## Effective hole mass and minimum direct gap of crystals that contain magnesium

This table holds effective hole mass and minimum direct gap for 15 crystals that contain magnesium. The calculations used LDA as implemented in CP2K 2026.2. Unlike the other columns, the mean atomic mass follows directly from the formula.

```
crystal         structure  mean atomic mass (u)  hole mass (mₑ)  minimum direct gap (eV)
Mg2C         antifluorite                  20.2             0.4                      1.9
CaMg2Bi2            P-3m1                 101.3             0.1                      0.7
Mg7SeS6              Imm2                  31.5             0.7                      2.6
MgCd3HgS5             R3m                  72.2             0.2                      0.5
MgGeO3                R-3                  29.0             2.0                      4.3
MgZnSe2            Pmc2_1                  61.9             0.4                      1.7
CaMg2Sb2            P-3m1                  66.4             0.2                      1.3
Mg3Se2S              Imm2                  43.8             0.9                      2.4
Mg3ZnO4              R-3m                  25.3             1.2                      3.2
MgZn3Te2Se2          P3m1                  79.2             0.2                      0.3
MgPbSeS               R3m                  85.6             0.3                      0.9
MgS                P6_3mc                  28.2             0.7                      3.1
KMgAs              P4/nmm                  46.1             0.6                      1.3
MgGaInO4             Imma                  39.0             1.3                      2.1
Mg5ZnSeS5              P2                  35.5             0.5                      2.7
```

The largest effective hole mass is found for MgGeO3 (2.0 mₑ), the smallest effective hole mass for CaMg2Bi2 (0.1 mₑ). A larger effective hole mass tends to go with a larger minimum direct gap. The trend fails for MgGaInO4 and MgS. MgGaInO4 has the larger effective hole mass of the two, 1.3 mₑ against 0.7 mₑ. Still, its minimum direct gap is smaller, at 2.1 eV against 3.1 eV.